# Calculated band gaps of crystals that contain indium

This entry collects band gaps for 19 crystals that contain indium. The values come from PBE0 calculations carried out in VASP. All structures used here had previously been relaxed with r2SCAN. Unlike the other columns, the mean atomic mass is fixed by the formula and was not calculated.

```
crystal       structure  mean atomic mass (u)  band gap (eV)
AlGaIn3Sb5          R3m                   105           0.84
AlGa3InSb5          R3m                    96           1.13
AlIn2P2N             Pm                    55           1.18
AlGaIn3As5          R3m                    82           1.22
AlIn2Sb3          I-4m2                   104           1.44
AlIn4As3P2           Cm                    77           1.75
AlGaIn3As3P2         Cm                    73           1.87
InB2PN2            P3m1                    33           1.96
Ba2NbInO6        P4/mmm                    58           2.07
GaInAg2S4         I-42m                    66           2.20
AlGa3InAs3P2         Cm                    64           2.48
Lu2ScInN4         I-4m2                    71           2.48
AlGa2InP4          P3m1                    51           2.56
ScAl4Ga2InP8         Pm                    41           2.57
Sc2AlIn3N6         Pmmm                    45           2.63
Y3Sc2In3N8           Cm                    51           2.90
In2O3              Pbcn                    56           3.22
ScInCu2O4          P2/m                    44           3.47
Al4In2WO12           P1                    38           5.07
```

The band gap is largest for Al4In2WO12, at 5.07 eV, and smallest for AlGaIn3Sb5, at 0.84 eV. On the whole, the mean atomic mass tends to be lower where the band gap is larger. Compare In2O3 and InB2PN2: the band gap is larger for In2O3 (3.22 eV as opposed to 1.96 eV), yet the mean atomic mass of In2O3 is higher, at 56 u against 33 u. Comparing Lu2ScInN4 with AlIn2P2N gives a further exception. Although the band gap is larger for Lu2ScInN4 (2.48 eV) than for AlIn2P2N (1.18 eV), the mean atomic mass of Lu2ScInN4 (71 u) is higher than that of AlIn2P2N (55 u). Splitting the table, the 4 crystals that contain oxygen give a mean band gap of 3.46 eV, while the others give 1.95 eV.